Here you find 10 crystals that contain copper with their density of states near the Fermi level and Fermi velocity, each calculated with LAK in VASP. The crystal structures were relaxed with PBE before these calculations.

| crystal | structure | DOS within 0.2 eV of the Fermi level (states/eV per atom) | mean Fermi velocity (×10⁵ m/s) |
|---|---|---|---|
| ZrCu | CsCl type | 1.50 | 2.6 |
| CuPt3 | Pmmm | 1.26 | 2.9 |
| InCo2Cu | P3m1 | 0.83 | 2.5 |
| Fe2CoCu | P2/m | 0.63 | 3.9 |
| AlCo2Cu | P3m1 | 0.51 | 3.5 |
| InCuO2 | P4mm | 0.36 | 5.0 |
| LiCuSn2 | P-3m1 | 0.32 | 9.8 |
| CuAuPtSn | F-43m | 0.32 | 10.9 |
| CuBiTe2 | R3m | 0.24 | 3.3 |
| MgCuPCl | Pmm2 | 0.22 | 4.9 |

CuAuPtSn has the highest Fermi velocity in the table, 10.9 ×10⁵ m/s, and InCo2Cu has the lowest, 2.5 ×10⁵ m/s. In general, a higher Fermi velocity goes with a lower density of states near the Fermi level in this table. InCuO2 and CuBiTe2 go against the tendency. The Fermi velocity of InCuO2 is higher (5.0 ×10⁵ m/s, compared with 3.3 ×10⁵ m/s), and still its density of states near the Fermi level is higher: 0.36 states/eV per atom compared with 0.24 states/eV per atom.